Band gaps of crystals of four elements

VASP calculations at the G0W0@PBE level were carried out for 15 crystals of four elements, and the resulting band gaps are tabulated below. Prior to these calculations, all structures were relaxed using PBEsol. The mean atomic mass given in the table is derived from the formula, not from the calculations.

```
crystal,band gap (eV),mean atomic mass (u)
Sc2AlGaN4 (P4/mmm),1.040,30
Li2InRhO4 (P-3m1),1.187,37
AlBSbP (P3m1),1.197,48
Al2InSbP2 (P3m1),1.245,59
MgPbTeSe (P3m1),1.386,110
ZnCdSeS (P3m1),1.535,72
AlGa3As2P2 (Cmm2),1.657,56
Cs2Pt3Se2S2 (Fmm2),2.338,119
Y2GaInN4 (P2/m),2.385,52
GaInB2N4 (Cm),3.073,33
Sr2ZnWO6 (Fm-3m),4.464,52
Ba2ZrHfO6 (Fm-3m),4.801,64
Sr2ZrHfO6 (Fm-3m),5.100,54
Sc2AlGaO6 (P-6m2),5.146,28
CsTiTlF6 (P3m1),7.819,55
```

Of all entries, the band gap is largest for CsTiTlF6 (7.819 eV) and smallest for Sc2AlGaN4 (1.040 eV). No clear relation between the mean atomic mass and the band gap is apparent in this table. The mean band gap amounts to 1.366 eV among the 3 crystals that contain phosphorus and to 3.356 eV among the rest.